**Calculated minimum direct gaps for crystals of space group P4/nmm**

For 7 crystals of space group P4/nmm, minimum direct gaps were calculated with LDA in SIESTA 5.4.2. The table sums up what came out. All structures used here come from an earlier relaxation with rVV10. Mean atomic mass is listed for reference only. It comes from the formula, not from the calculations.

```
crystal,mean atomic mass (u),minimum direct gap (eV)
GeSnBr4,85.16,1.307
MgZnSn2O4,48.89,1.560
SrSnBr4,87.66,2.602
SnPbBr4,107.59,1.488
BaSnBr4,95.94,2.564
ZnGeSn2O4,54.93,0.831
CdSnBr4,91.79,0.462
```

Knowing the minimum direct gap of a crystal here tells you little about its mean atomic mass. The largest minimum direct gap in the table belongs to SrSnBr4, at 2.602 eV, and the smallest to CdSnBr4, at 0.462 eV.